## Crystals that contain arsenic: minimum direct gap and formation energy

Let's look at 14 crystals that contain arsenic. We use VASP with PBEsol to calculate their minimum direct gap and formation energy, and the table sums them up. The mean atomic mass in the table doesn't come from the calculations. We get it straight from the formula. Whether all of these crystals can be made is something these calculations do not show. A few exist only on paper.

<table>
<tr><th>crystal</th><th>structure</th><th>minimum direct gap (eV)</th><th>formation energy (eV/atom)</th><th>mean atomic mass (u)</th></tr>
<tr><td>AlAsN2O</td><td>Cc</td><td>3.21</td><td>-0.91</td><td>29.18</td></tr>
<tr><td>Al4AsP3</td><td>Cm</td><td>1.58</td><td>-0.53</td><td>34.47</td></tr>
<tr><td>Al6As3P2N</td><td>P3m1</td><td>0.17</td><td>-0.46</td><td>38.55</td></tr>
<tr><td>TaNb2AsO10</td><td>P-4</td><td>3.13</td><td>-2.35</td><td>42.98</td></tr>
<tr><td>CsMg4As2P</td><td>P4/mmm</td><td>1.19</td><td>-0.66</td><td>51.37</td></tr>
<tr><td>Zn2Si2SbAsP2</td><td>P1</td><td>0.73</td><td>-0.15</td><td>55.70</td></tr>
<tr><td>Al2Ga2As3P</td><td>Cm</td><td>0.99</td><td>-0.39</td><td>56.14</td></tr>
<tr><td>Ga5InAs2P4</td><td>Cm</td><td>0.77</td><td>-0.33</td><td>61.43</td></tr>
<tr><td>NaLiAs2Se4</td><td>Cm</td><td>0.57</td><td>-0.52</td><td>61.96</td></tr>
<tr><td>Al2Ga3As5</td><td>Cm</td><td>0.92</td><td>-0.36</td><td>63.77</td></tr>
<tr><td>Ga5InAs6</td><td>R3</td><td>0.17</td><td>-0.28</td><td>76.08</td></tr>
<tr><td>RbLaAsCl</td><td>R3m</td><td>1.71</td><td>-1.48</td><td>83.69</td></tr>
<tr><td>BaCdAsF</td><td>P4/nmm</td><td>0.89</td><td>-1.89</td><td>85.92</td></tr>
<tr><td>SrZnAsI</td><td>Pmm2</td><td>1.43</td><td>-0.71</td><td>88.71</td></tr>
</table>

When the formation energy goes up, the minimum direct gap mostly goes down. Al4AsP3 breaks this: its formation energy is -0.53 eV/atom against -1.89 eV/atom for BaCdAsF, so it has the higher formation energy, yet its minimum direct gap of 1.58 eV is larger than the 0.89 eV of BaCdAsF.